The table below holds lattice parameter c, formation energy and refractive index for 10 crystals of space group Cm that contain nitrogen. All values were calculated with r2SCAN using the unnamed code.

| crystal | c (Å) | formation energy (eV/atom) | long-wavelength refractive index |
|---|---|---|---|
| CuAg2Se3C3N3 | 6.23 | 0.28 | 1.95 |
| CuAg2SeC3S2N3 | 6.17 | 0.20 | 1.94 |
| CuAg2Se2C3SN3 | 6.12 | 0.24 | 1.95 |
| CuAg2C3S3N3 | 6.07 | 0.17 | 1.93 |
| Sc2AlIn3N6 | 5.90 | −0.89 | 2.49 |
| Y2ScGaN4 | 5.84 | −1.47 | 2.87 |
| Y2ScInN4 | 5.82 | −1.47 | 2.87 |
| InAlN2 | 5.78 | −0.78 | 2.36 |
| Sc3Ga2InN6 | 5.47 | −1.09 | 2.89 |
| B2AsN | 4.93 | −0.15 | 2.79 |

The highest refractive index belongs to Sc3Ga2InN6 (2.89) and the lowest to CuAg2C3S3N3 (1.93). In most rows a higher formation energy goes with a lower refractive index. CuAg2Se3C3N3 and CuAg2C3S3N3 go against the trend. Formation energy: 0.28 eV/atom and 0.17 eV/atom. Refractive index: 1.95 and 1.93, so the refractive index of CuAg2Se3C3N3 is higher. Averaged over the 4 crystals that contain carbon, the refractive index is 1.94. Over the rest it is 2.71.